Table of density, band gap, volume per atom and formation energy for crystals of space group P1

The density, band gap, volume per atom and formation energy in this table belong to 9 crystals of space group P1 and result from calculations with PBEsol in the unnamed code.

```
crystal        density (g/cm³)  band gap (eV)  volume per atom (Å³)  formation energy (eV/atom)
HfTiV2O8                  5.95           0.00                  10.6                     -2.8250
ScAl3Ga4O12               4.75           3.12                  10.4                     -2.5440
TaV3O10                   5.48           1.80                  10.7                     -2.4353
TiSiGeSnO8                2.92           3.28                  18.7                     -2.2063
AlGaCu2SeS3               4.38           1.03                  18.9                     -0.6769
Al2Ga3InAs2N4             5.49           1.22                  14.7                     -0.4732
In4Te3S3                  5.08           0.88                  30.6                     -0.3775
GaAg2BSe3S                5.75           1.07                  20.4                     -0.2816
Ga3In2AsN4                6.42           0.22                  14.7                     -0.1926
```

You can see a tendency for the volume per atom to be larger where the formation energy is higher. Ga3In2AsN4 and AlGaCu2SeS3 go against the tendency. The formation energy of Ga3In2AsN4 is higher (-0.1926 eV/atom, compared with -0.6769 eV/atom), and still its volume per atom is smaller: 14.7 Å³ compared with 18.9 Å³. The volume per atom ranges from 10.4 Å³ for ScAl3Ga4O12 up to 30.6 Å³ for In4Te3S3. Measured band gaps are usually larger than those that PBEsol gives.